This file holds effective electron mass and band gap for 6 crystals that contain indium. The values come from revPBE calculations run in FLEUR. The crystal structures were relaxed with PBEsol before these calculations. Mean atomic mass comes from the chemical formula, not from the calculations.

| crystal | structure | electron mass (mₑ) | band gap (eV) | mean atomic mass (u) |
|---|---|---|---|---|
| ScInN2 | R3m | 0.212 | 1.388 | 46.95 |
| Al2GaInN4 | P4/mmm | 0.271 | 1.298 | 36.82 |
| YSc2InN4 | Cccm | 0.294 | 0.778 | 43.71 |
| LiInO2 | P6_3/mmc | 0.334 | 2.072 | 38.44 |
| ScAl2InO6 | R3 | 0.424 | 3.605 | 30.97 |
| ScAl2InO6 | P-3m1 | 0.452 | 3.081 | 30.97 |

The table shows a trend. Where the effective electron mass is larger, the band gap is mostly larger. YSc2InN4 is an exception. Its effective electron mass is larger than that of ScInN2 (0.294 mₑ against 0.212 mₑ). Yet its band gap is smaller: 0.778 eV against 1.388 eV.

The calculations cannot tell whether each crystal can be made. Some of them are known only from calculations.